# Computed minimum direct gap and effective hole mass for crystals of four elements

The table lists the minimum direct gap and effective hole mass of 8 crystals of four elements, calculated with PBE in CP2K 2026.2. Prior to these calculations, all structures were relaxed using PBE+D3(BJ). Unlike the other columns, the mean atomic mass is determined by the formula alone.

| crystal | structure | minimum direct gap (eV) | hole mass (mₑ) | mean atomic mass (u) |
|---|---|---|---|---|
| Y2TeSeO | R3m | 1.032 | 0.3 | 80.08 |
| ZrGePb2O6 | Pmm2 | 1.966 | 0.5 | 67.42 |
| ZrPbI2O2 | P4mm | 2.055 | 0.6 | 97.37 |
| GeSnSeS3 | P3m1 | 0.795 | 0.6 | 61.08 |
| ZrHf3Se4S4 | Pm | 0.670 | 0.7 | 89.23 |
| W3MoTe2Se6 | Pm | 0.954 | 1.0 | 114.71 |
| WMoTeSe3 | C2/m | 1.008 | 1.0 | 107.38 |
| WMoTe2Se2 | Imm2 | 0.900 | 1.1 | 115.49 |

The table shows a tendency for effective hole mass and mean atomic mass to increase together: where the effective hole mass is larger, the mean atomic mass is mostly higher. The tendency does not hold for GeSnSeS3 compared with Y2TeSeO. Although the effective hole mass of GeSnSeS3 is larger, 0.6 mₑ as opposed to 0.3 mₑ, its mean atomic mass of 61.08 u is lower than the 80.08 u of Y2TeSeO. The 3 crystals that contain molybdenum have a mean effective hole mass of 1.0 mₑ, compared with 0.5 mₑ for the rest. Of all entries, the effective hole mass is largest for WMoTe2Se2, at 1.1 mₑ, and smallest for Y2TeSeO, at 0.3 mₑ.